## Crystals of space group R-3m compared by linear thermal expansion coefficient at 300 K, Grüneisen parameter and entropy at 298 K

The linear thermal expansion coefficient at 300 K, Grüneisen parameter and entropy at 298 K listed here for 13 crystals of space group R-3m are calculated values (PBEsol, VASP).

| crystal | linear thermal expansion at 300 K (×10⁻⁶/K) | Grüneisen parameter at 300 K | entropy at 298 K (J/(K·mol of atoms)) |
|---|---|---|---|
| NaLaO2 | 19.2 | 1.534 | 27.88 |
| MgCdSe2 | 18.0 | 1.973 | 39.37 |
| ScGaIn2N4 | 11.6 | 2.301 | 21.47 |
| NaCoO2 | 10.2 | 1.366 | 15.14 |
| YScIn2N4 | 9.6 | 1.943 | 21.57 |
| Ni3O2 | 9.0 | 0.872 | 24.77 |
| CaHgO2 | 8.9 | 0.882 | 27.47 |
| TaAl2B6 | 8.0 | 1.765 | 13.38 |
| Ir | 6.2 | 2.507 | 36.03 |
| Nb2VB6 | 5.8 | 1.671 | 12.52 |
| ScTi2B6 | 5.0 | 1.262 | 9.62 |
| Zr2TaB6 | 4.9 | 1.460 | 12.78 |
| Ti2VB6 | 4.9 | 1.331 | 9.43 |

Sorting by entropy at 298 K roughly sorts by linear thermal expansion coefficient at 300 K as well, with larger linear thermal expansion coefficients at 300 K mostly among crystals of higher entropy at 298 K. The tendency fails for Ir compared with ScGaIn2N4. Its entropy at 298 K is higher (36.03 J/(K·mol of atoms) against 21.47 J/(K·mol of atoms)), but its linear thermal expansion coefficient at 300 K is smaller (6.2 ×10⁻⁶/K against 11.6 ×10⁻⁶/K). Mean entropy at 298 K: 11.55 J/(K·mol of atoms) for the 5 crystals that contain boron, 26.71 J/(K·mol of atoms) for the remaining ones.